# Progress table: formation energy and minimum optical phonon frequency of crystals of space group Imm2

In this round I calculated formation energy and minimum optical phonon frequency for 12 crystals of space group Imm2 using MACE 0.3.16 with MACE-MPA-0, and I list the values here. Unlike the other columns, the mean atomic mass needs no calculation beyond the formula.

| crystal | formation energy (eV/atom) | min. optical phonon at Γ (cm⁻¹) | mean atomic mass (u) |
|---|---|---|---|
| CaMgCuO3 | -2.05 | -190.9 | 29 |
| ScSbTe2Se | -0.47 | -69.3 | 100 |
| SrHfAl2O6 | -3.20 | -173.5 | 42 |
| ZrSi4SnC4 | 0.02 | -68.0 | 37 |
| ScGa2InS6 | -0.84 | -102.2 | 49 |
| Ba3In2Te3O3 | -1.49 | -122.5 | 97 |
| GeSnPb4C4 | 1.09 | 27.1 | 107 |
| TiWSi2 | -0.26 | -129.9 | 72 |
| Zn2NiTe3 | -0.30 | 52.0 | 95 |
| Hf2AlC | -0.22 | 86.4 | 99 |
| Ba3In2S3O3 | -1.74 | -113.8 | 71 |
| HfSi2SnO8 | -2.63 | -143.9 | 40 |

I find the highest minimum optical phonon frequency for Hf2AlC, at 86.4 cm⁻¹, and the lowest minimum optical phonon frequency for CaMgCuO3, at -190.9 cm⁻¹. On the whole, a higher minimum optical phonon frequency is mostly found in the crystals whose formation energy is higher. I note an exception in TiWSi2 compared with ScGa2InS6: its formation energy is higher (-0.26 eV/atom versus -0.84 eV/atom), while its minimum optical phonon frequency is lower (-129.9 cm⁻¹ versus -102.2 cm⁻¹). ZrSi4SnC4 and Zn2NiTe3 break the tendency as well. In my results ZrSi4SnC4 has the higher formation energy, 0.02 eV/atom against -0.30 eV/atom for Zn2NiTe3, while its minimum optical phonon frequency of -68.0 cm⁻¹ is lower than the 52.0 cm⁻¹ I obtained for Zn2NiTe3. Averaged over the 3 crystals that contain carbon, the minimum optical phonon frequency is 15.2 cm⁻¹. For the rest it is -110.4 cm⁻¹. In the table of phonon frequencies, I list imaginary frequencies as negative numbers. A negative entry therefore means that the structure is not stable in this form.